# A table of Fermi velocity, volume per atom, degree of spin polarisation near the Fermi level and formation energy for crystals that contain platinum

The table below lists the Fermi velocity, volume per atom, degree of spin polarisation near the Fermi level and formation energy of 14 crystals that contain platinum. All values were calculated with PBEsol in VASP.

| crystal | structure | mean Fermi velocity (×10⁵ m/s) | volume per atom (Å³) | degree of spin polarisation (%) | formation energy (eV/atom) |
|---|---|---|---|---|---|
| FePdPt2 | Pmmm | 3.6 | 14.14 | 4 | -0.15 |
| TiCuPt | half-Heusler | 2.8 | 15.87 | 14 | -0.10 |
| FePd2Pt | Heusler | 3.0 | 14.33 | 21 | 0.04 |
| CoNiPtRu | P4mm | 2.9 | 12.28 | 26 | 0.03 |
| MnCuPt | P3m1 | 3.8 | 13.39 | 28 | 0.03 |
| CoCuPt2 | R3m | 4.1 | 13.28 | 50 | 0.01 |
| NiPdPt | P3m1 | 3.0 | 13.54 | 59 | -0.01 |
| CoCu2Pt | R3m | 3.8 | 12.34 | 59 | 0.04 |
| Co2Pt | CdI2 type | 4.1 | 12.28 | 59 | 0.02 |
| NiAgPt2 | R-3m | 3.3 | 14.32 | 61 | -0.03 |
| Fe2PdPt | P3m1 | 3.0 | 13.45 | 65 | 0.02 |
| Fe2Pt | CdI2 type | 2.8 | 12.99 | 69 | 0.03 |
| CoNi2Pt | Cmmm | 2.5 | 11.77 | 69 | -0.02 |
| MnPtAs | half-Heusler | 6.4 | 17.32 | 89 | -0.21 |

The crystal with the highest degree of spin polarisation near the Fermi level is MnPtAs (89 %), and the one with the lowest degree of spin polarisation near the Fermi level is FePdPt2 (4 %). It is natural to ask whether the volume per atom and the degree of spin polarisation near the Fermi level are linked. For the crystals in this table, there is no clear sign that they are.